# Poisson's ratio, elastic constant C44 and minimum optical phonon frequency across crystals of space group P3m1, computed values

This report covers 11 crystals of space group P3m1. Their Poisson's ratio, elastic constant C44 and minimum optical phonon frequency were obtained from SevenNet-l3i5+D3(BJ) calculations carried out with SevenNet.

```
crystal,Poisson's ratio,C44 (GPa),min. optical phonon at Γ (cm⁻¹)
Al4BiAs3,0.33,19,33.9
Zn3HgTe4,0.35,13,19.7
Hf4SeS7,0.25,12,17.1
Cd3HgTe2Se2,0.39,9,16.3
GaIn3Te2Se2,0.34,5,14.4
Al4Te2SeS,0.32,5,16.6
Zn2PBr,0.35,5,57.0
Pb2I3Br,0.32,5,13.4
ZnPb2I6,0.39,4,10.1
Ga3InS4,0.33,4,14.7
Sn2I3Br,0.34,4,13.6
```

Zn2PBr has the highest minimum optical phonon frequency in the table, at 57.0 cm⁻¹, and ZnPb2I6 has the lowest minimum optical phonon frequency, at 10.1 cm⁻¹. The minimum optical phonon frequency and the elastic constant C44 broadly move together here. Where the minimum optical phonon frequency is higher, the elastic constant C44 is mostly higher too. The tendency does not hold for Zn2PBr and Hf4SeS7. The minimum optical phonon frequency of Zn2PBr is higher, 57.0 cm⁻¹ compared with 17.1 cm⁻¹, but its elastic constant C44, 5 GPa, is lower than that of Hf4SeS7, 12 GPa.